For 8 crystals that contain hafnium, the band gaps were calculated with LDA (VWN) using FLEUR MaX-R8.1, and the results are collected below. The crystal structures were relaxed with PBEsol before these calculations. The column for the mean atomic mass is taken from the formula rather than from the calculations.

```
crystal           band gap (eV)  mean atomic mass (u)
ZrHfO4 (R-3m)               3.4                 55.62
HfSnO4 (Cmmm)               2.2                 60.20
HfSnO4 (I4_1/a)             3.0                 60.20
HfO2 (I4_1/amd)             4.3                 70.16
ZrHf3N4 (Pm-3m)             0.0                 85.34
HfTa2Si2Ge4 (P2)            0.0                 98.56
HfSnSe4 (Cmmm)              0.0                102.18
HfAlPd2 (P4/mmm)            0.0                104.58
```

Splitting the table helps here: 4 crystals contain oxygen, with a mean band gap of 3.2 eV, against 0.0 eV for the others. Crystals with a higher mean atomic mass mostly have a smaller band gap. It does not hold for HfO2 and HfSnO4 (Cmmm). Here the crystal with the higher mean atomic mass, HfO2 (70.16 u against 60.20 u), is also the one whose band gap is larger (4.3 eV against 2.2 eV).